Calculations with PBE in GPAW provided the surface energy, density of states near the Fermi level and work function for the 13 films with (10-10) faces in the following table.

```json
[
  {"crystal": "Lu(10-10)", "crystal structure": "hcp", "film": "15.2 Å", "surface energy (J/m²)": 1.08, "DOS within 0.2 eV of the Fermi level (states/eV per atom)": 1.718, "work function (eV)": 3.469},
  {"crystal": "ReB2(10-10)", "crystal structure": "P6_3/mmc", "film": "5.0 Å", "surface energy (J/m²)": 3.06, "DOS within 0.2 eV of the Fermi level (states/eV per atom)": 0.362, "work function (eV)": 4.629},
  {"crystal": "Ta2NbN3(10-10)", "crystal structure": "P-62m", "film": "4.4 Å", "surface energy (J/m²)": 3.17, "DOS within 0.2 eV of the Fermi level (states/eV per atom)": 1.007, "work function (eV)": 4.211},
  {"crystal": "Ir(10-10)", "crystal structure": "hcp", "film": "14.3 Å", "surface energy (J/m²)": 2.32, "DOS within 0.2 eV of the Fermi level (states/eV per atom)": 1.387, "work function (eV)": 5.443},
  {"crystal": "RuRe(10-10)", "crystal structure": "P-3m1", "film": "7.1 Å", "surface energy (J/m²)": 2.92, "DOS within 0.2 eV of the Fermi level (states/eV per atom)": 0.978, "work function (eV)": 4.718},
  {"crystal": "ZrHf(10-10)", "crystal structure": "R-3m", "film": "6.4 Å", "surface energy (J/m²)": 1.61, "DOS within 0.2 eV of the Fermi level (states/eV per atom)": 1.349, "work function (eV)": 3.656},
  {"crystal": "NiS(10-10)", "crystal structure": "NiAs type", "film": "12.0 Å", "surface energy (J/m²)": 0.44, "DOS within 0.2 eV of the Fermi level (states/eV per atom)": 0.729, "work function (eV)": 5.376},
  {"crystal": "PtBi2(10-10)", "crystal structure": "P31m", "film": "11.6 Å", "surface energy (J/m²)": 0.63, "DOS within 0.2 eV of the Fermi level (states/eV per atom)": 0.412, "work function (eV)": 3.993},
  {"crystal": "VP(10-10)", "crystal structure": "NiAs type", "film": "13.6 Å", "surface energy (J/m²)": 1.61, "DOS within 0.2 eV of the Fermi level (states/eV per atom)": 0.862, "work function (eV)": 4.764},
  {"crystal": "ZrTa2C3(10-10)", "crystal structure": "P-3m1", "film": "11.1 Å", "surface energy (J/m²)": 3.57, "DOS within 0.2 eV of the Fermi level (states/eV per atom)": 0.289, "work function (eV)": 4.410},
  {"crystal": "NbReSi(10-10)", "crystal structure": "P-62m", "film": "17.8 Å", "surface energy (J/m²)": 2.57, "DOS within 0.2 eV of the Fermi level (states/eV per atom)": 0.573, "work function (eV)": 4.439},
  {"crystal": "SrMg2(10-10)", "crystal structure": "P6_3/mmc", "film": "11.2 Å", "surface energy (J/m²)": 0.57, "DOS within 0.2 eV of the Fermi level (states/eV per atom)": 0.890, "work function (eV)": 2.756},
  {"crystal": "GaSe(10-10)", "crystal structure": "NiAs type", "film": "9.8 Å", "surface energy (J/m²)": 0.27, "DOS within 0.2 eV of the Fermi level (states/eV per atom)": 0.295, "work function (eV)": 4.793}
]
```

Sorting the entries by work function gives no recognizable pattern in the surface energy. A close match in work function does not mean a close match in surface energy: RuRe(10-10) and GaSe(10-10) have 4.718 eV and 4.793 eV, but 2.92 J/m² and 0.27 J/m².